My calculations with PBE0 in PySCF 2.15.1 gave the band gaps of the 9 crystals that contain nitrogen shown in the table. Before these calculations, I had relaxed the crystal structures with PBE+D3(BJ). I did not calculate the mean atomic mass, since it can be worked out from the chemical formula alone.

```
crystal    structure  band gap (eV)  mean atomic mass (u)
ZnPbNCl         P3m1          2.791                    81
ZnHgNCl         P3m1          0.000                    79
InN            P-6m2          0.349                    64
InN         wurtzite          1.212                    64
ZnCdNCl         P3m1          0.828                    57
HfTiN2Cl2       Pmm2          2.818                    54
TiSnN2Cl2       Pmm2          3.063                    44
AlBN2          P-6m2          4.228                    16
AlB3N4         P-6m2          4.385                    14
```

The band gap and the mean atomic mass mostly move in opposite directions: when the band gap is larger, the mean atomic mass is usually lower. An example that breaks the pattern is ZnPbNCl compared with InN (P-6m2). Its band gap (2.791 eV) is larger than that of InN (P-6m2) (0.349 eV), and still its mean atomic mass (81 u) is higher than the 64 u of InN (P-6m2). For the 3 crystals that contain zinc, I got a mean band gap of 1.206 eV, compared with 2.676 eV for all other crystals in the table.